Nitrogen interstitials and their gap between filled and empty levels and defect formation energy

The following table gives the gap between filled and empty levels and defect formation energy for 9 nitrogen interstitials. Every entry is the result of an LDA calculation performed with VASP 6.6.1.

| crystal | crystal structure | defect | gap between filled and empty levels (eV) | defect formation energy (eV) |
|---|---|---|---|---|
| GaN | zinc blende | N interstitial, cell of 33 atoms | 0.000 | 4.604 |
| ZrGe5N8 | R-3m | N interstitial, cell of 29 atoms | 0.000 | 2.182 |
| SiGeN2O | Cc | N interstitial, cell of 31 atoms | 0.956 | 3.333 |
| Ge3N4 | P31c | N interstitial, cell of 29 atoms | 0.000 | 4.227 |
| YAl2In2N5 | R3m | N interstitial, cell of 41 atoms | 0.000 | 1.324 |
| Al2GaInN4 | P-42m | N interstitial, cell of 33 atoms | 0.409 | 3.592 |
| TaNb3N4 | Pmm2 | N interstitial, cell of 33 atoms | 0.000 | 4.021 |
| Si3Ge3N8 | P-6 | N interstitial, cell of 29 atoms | 0.617 | 4.440 |
| Mg2SiSnN4 | I-4 | N interstitial, cell of 33 atoms | 0.467 | 3.126 |

The highest defect formation energy in the table belongs to the N interstitial in GaN and the lowest to the N interstitial in YAl2In2N5. I can see no clear relation between gap between filled and empty levels and defect formation energy in this table.

The defect energies here assume that any atom added or removed is exchanged with its pure element. The defects themselves are neutral.